Listed below are 12 point defects in crystals that contain carbon. For each, the change in volume per atom and distance to the site's neighbours were obtained by calculation with PET-OMat-S in UPET 0.3.1.

| crystal | crystal structure | defect | change in volume (%) | mean distance to neighbours (Å) |
|---|---|---|---|---|
| MgCN2 | P6_3/mmc | 12.5% B | 0.463 | 1.33 |
| SnC | P3m1 | 16.7% N | 2.342 | 1.49 |
| ZrNb3Si2C6 | P3m1 | 16.7% N | -1.608 | 1.80 |
| SiC | P3m1 | 20% N | -1.849 | 1.88 |
| NbSiC2 | R3m | Ga-doped, cell of 28 atoms | 1.514 | 2.10 |
| Ti5C2N3 | I4/mmm | 10% Hf | 2.631 | 2.18 |
| Ti3Ta3Al2C4 | P-3m1 | Mo-doped, cell of 48 atoms | -0.369 | 2.23 |
| Si7Ge3C4 | R3m | 8.33% P | 3.525 | 2.31 |
| Hf2TlC | P6_3/mmc | 12.5% S | 1.988 | 2.45 |
| Ge7SnC4 | P3m1 | 25% P | 12.011 | 2.45 |
| CsY2AsC | P4mm | Si-doped, cell of 30 atoms | 4.813 | 2.85 |
| Hf2CN | R-3m | 25% Sn | 15.185 | 2.87 |

Of all crystals listed, Hf2CN with 25% Sn has the largest change in volume per atom (15.185 %) and SiC with 20% N the smallest (-1.849 %). The change in volume per atom and the distance to the site's neighbours tend to rise together across the table. A counterexample is provided by SnC with 16.7% N and Mo-doped Ti3Ta3Al2C4. The change in volume per atom is 2.342 % for SnC with 16.7% N and -0.369 % for Mo-doped Ti3Ta3Al2C4, so that of SnC with 16.7% N is larger. The distance to the site's neighbours is 1.49 Å for SnC with 16.7% N and 2.23 Å for Mo-doped Ti3Ta3Al2C4, so that of SnC with 16.7% N is smaller. Another case of this kind concerns MgCN2 with 12.5% B and SiC with 20% N. Although the change in volume per atom of MgCN2 with 12.5% B (0.463 %) is larger than that of SiC with 20% N (-1.849 %), the distance to the site's neighbours of MgCN2 with 12.5% B, 1.33 Å, is smaller than the 1.88 Å found for SiC with 20% N. Of the crystals listed, 4 contain silicon. Their mean change in volume per atom is 0.395 %, while that of the others is 4.883 %.